We calculate the density and volume per atom of 12 crystals that contain bismuth. We use PBEsol and run the calculations in VASP 6.6.1. The table below shows the results. We list the mean atomic mass for comparison. It comes from the formula, not from the calculations.

| crystal | density (g/cm³) | volume per atom (Å³) | mean atomic mass (u) |
|---|---|---|---|
| PtBiSb (R3) | 12.191 | 23.9 | 175.3 |
| Bi3Se4Br (C2/m) | 7.571 | 28.0 | 127.8 |
| BiSbTe2S (R3m) | 7.218 | 28.4 | 123.6 |
| Al2Ga2Bi3Sb (Pm) | 7.383 | 26.5 | 117.8 |
| In2Ni3Bi2 (C2/m) | 10.302 | 19.0 | 117.7 |
| Y3BiSe4 (Pm-3m) | 6.667 | 24.6 | 98.9 |
| BiP3Te4Se2 (Imm2) | 6.606 | 24.4 | 97.0 |
| Gd2Bi4IClO8 (I4/mmm) | 8.517 | 17.6 | 90.0 |
| Ga4BiAs3 (Pmm2) | 5.990 | 24.7 | 89.1 |
| RbBiO3 (cubic perovskite) | 7.369 | 15.4 | 68.5 |
| TiSn2BiO6 (Fm-3m) | 7.096 | 13.8 | 59.0 |
| TiCo2BiO6 (R3) | 7.346 | 10.6 | 47.1 |

- The volume per atom ranges from 10.6 Å³ for TiCo2BiO6 to 28.4 Å³ for BiSbTe2S.
- As a rule, a higher mean atomic mass comes with a larger volume per atom. The rule is a tendency, not a law.
- An exception is In2Ni3Bi2 against Ga4BiAs3. Its mean atomic mass is higher (117.7 u against 89.1 u), yet its volume per atom is smaller (19.0 Å³ against 24.7 Å³).
- We see the same break with PtBiSb and Al2Ga2Bi3Sb. For PtBiSb, the mean atomic mass is 175.3 u and the volume per atom is 23.9 Å³. For Al2Ga2Bi3Sb, the mean atomic mass is 117.8 u and the volume per atom is 26.5 Å³. So PtBiSb has the higher mean atomic mass, yet its volume per atom is smaller.
- Al2Ga2Bi3Sb and In2Ni3Bi2 match closely in mean atomic mass, at 117.8 u and 117.7 u. In volume per atom they differ clearly, with 26.5 Å³ and 19.0 Å³.
- The 4 crystals that contain oxygen have a mean volume per atom of 14.4 Å³. The others have a mean of 24.9 Å³.